Computed maximum shift of a host atom and gap between filled and empty levels for point defects in crystals that contain hafnium

The table holds 13 point defects in crystals that contain hafnium with their maximum shift of a host atom and gap between filled and empty levels, all calculated with PBEsol using VASP.

```
crystal     crystal structure                                             defect  max. shift of a host atom (Å)  gap between filled and empty levels (eV)
HfZn4SiO8                 I-4                  Zn interstitial, cell of 29 atoms                           1.20                                      1.11
Hf2Sn2SeS7                 Cm                       Hf vacancy, cell of 23 atoms                           0.96                                      0.17
HfTi3O8                  P2/m         Ti vacancy (site 1 of 2), cell of 23 atoms                           0.86                                      0.00
Hf2SiSnO8                Imm2          O vacancy (site 4 of 4), cell of 23 atoms                           0.81                                      2.07
HfSi3O8                  C2/m  Hf-on-Si antisite (site 1 of 2), cell of 24 atoms                           0.43                                      4.20
HfTiSi2O8                  P3          O vacancy (site 4 of 4), cell of 35 atoms                           0.40                                      2.59
HfO2                   P2_1/c                  Cu interstitial, cell of 25 atoms                           0.31                                      0.02
Zr3HfO8                 I-42m         Zr vacancy (site 2 of 2), cell of 23 atoms                           0.29                                      0.00
Hf2SiGeO8                 I-4         Hf vacancy (site 2 of 2), cell of 23 atoms                           0.28                                      0.00
ZrHf2TiO8               P-42m                  Li interstitial, cell of 25 atoms                           0.19                                      0.00
ZrHfGe2O8                 I-4  Hf-on-Ge antisite (site 2 of 2), cell of 24 atoms                           0.18                                      4.17
Hf2TiSnO8                Immm                Ti-on-Hf antisite, cell of 24 atoms                           0.10                                      1.72
HfSn3O8                  Pmmm          O vacancy (site 2 of 4), cell of 23 atoms                           0.06                                      0.87
```

The maximum shift of a host atom of the Zn interstitial in HfZn4SiO8, 1.20 Å, is the largest maximum shift of a host atom here, while that of the O vacancy in HfSn3O8, 0.06 Å, is the smallest maximum shift of a host atom. I find no clear relation between the gap between filled and empty levels and the maximum shift of a host atom in this table. The 3 crystals that contain zirconium have a mean maximum shift of a host atom of 0.22 Å, the others one of 0.54 Å.